### Crystals that contain aluminium and their calculated mean nearest-neighbour distance and formation energy

In the table below are the mean nearest-neighbour distance and formation energy of 9 crystals that contain aluminium. These values were not taken from elsewhere but calculated by us with PBEsol in VASP.

| crystal | structure | mean nearest-neighbour distance (Å) | formation energy (eV/atom) |
|---|---|---|---|
| AlGa2InSb4 | Amm2 | 2.6739 | −0.0915 |
| LaDyAl2O6 | R32 | 1.9846 | −3.3866 |
| YAl5N6 | P2/m | 2.0370 | −1.3127 |
| Al2In4Sb3P3 | P3m1 | 2.5717 | −0.1366 |
| Al4AsPN2 | Pm | 2.0352 | −0.6222 |
| Al2Ga2SbP3 | P3m1 | 2.4004 | −0.3073 |
| LiAl2Cu2 | P4/nmm | 2.5091 | 0.0059 |
| Al3Ir | C2/m | 2.6059 | −0.4740 |
| AlIn3Pd2 | Cmmm | 2.6428 | −0.4330 |

Of all the entries, LiAl2Cu2 shows the highest formation energy, namely 0.0059 eV/atom, and LaDyAl2O6 the lowest, namely −3.3866 eV/atom. As the mean nearest-neighbour distance becomes larger, the formation energy generally becomes higher as well, though a few crystals may depart from this pattern. Against this trend, AlIn3Pd2 combines a larger mean nearest-neighbour distance than LiAl2Cu2 (2.6428 Å versus 2.5091 Å) with a formation energy that is lower (−0.4330 eV/atom versus 0.0059 eV/atom). A further exception appears in the comparison of Al3Ir with Al2Ga2SbP3, where the larger mean nearest-neighbour distance belongs to Al3Ir (2.6059 Å as opposed to 2.4004 Å) even though the formation energy of Al3Ir, −0.4740 eV/atom, is lower than that of Al2Ga2SbP3, −0.3073 eV/atom.